Calculations with PBE in Quantum ESPRESSO 7.5 yield the density and effective hole mass for 10 crystals of space group Cm. These values make up the table.

| crystal | density (g/cm³) | hole mass (mₑ) |
|---|---|---|
| HfSi2GeO8 | 5.65 | 4.1 |
| CoH4BrClO2 | 2.71 | 3.6 |
| ZrSiN2O | 3.72 | 1.4 |
| AlGa3P4 | 3.57 | 0.3 |
| ZnPb4Te3S2 | 6.81 | 0.9 |
| GeSnTeS | 5.36 | 0.2 |
| ScAl2GaIn2N6 | 5.10 | 0.6 |
| MgZn3CdO5 | 5.24 | 0.5 |
| BaPbSO5 | 5.32 | 2.5 |
| Sc3AlInN5 | 5.12 | 0.5 |

The density ranges from 2.71 g/cm³ for CoH4BrClO2 to 6.81 g/cm³ for ZnPb4Te3S2. Within this set, knowing the density of a crystal says little about its effective hole mass. Averaged over the 3 crystals that contain sulfur, the density is 5.83 g/cm³. For the remaining crystals the mean is 4.44 g/cm³. The density hardly separates GeSnTeS (5.36 g/cm³) from BaPbSO5 (5.32 g/cm³). The effective hole mass does, with 0.2 mₑ against 2.5 mₑ.